What follows are calculated shear modulus, mean nearest-neighbour distance and bulk modulus for 10 crystals of two elements. I did the calculations in GPAW 26.7.0 at the LDA level.

| crystal | structure | shear modulus (GPa) | mean nearest-neighbour distance (Å) | bulk modulus (GPa) |
|---|---|---|---|---|
| TaPt | Pmma | 126 | 2.7565 | 281 |
| AlNi | CsCl type | 83 | 2.4546 | 188 |
| WSe3 | ReO3 type | 33 | 2.4259 | 88 |
| ScRu | CsCl type | 60 | 2.7138 | 168 |
| LaIn | CsCl type | 21 | 3.3344 | 59 |
| ScZn | CsCl type | 49 | 2.8191 | 92 |
| HfCo | CsCl type | 51 | 2.6670 | 194 |
| InPt3 | Cu3Au type | 77 | 2.8000 | 244 |
| CeTe | CsCl type | 40 | 3.2473 | 68 |
| NbP | I4_1md | 117 | 2.5028 | 211 |

There is a loose tendency for crystals with a higher shear modulus to have a higher bulk modulus too. Compare AlNi with HfCo. The shear modulus of AlNi is 83 GPa, that of HfCo 51 GPa, but the bulk modulus of AlNi, 188 GPa, is lower than that of HfCo, 194 GPa. Of all the crystals here, TaPt has the highest bulk modulus, 281 GPa, and LaIn the lowest bulk modulus, 59 GPa.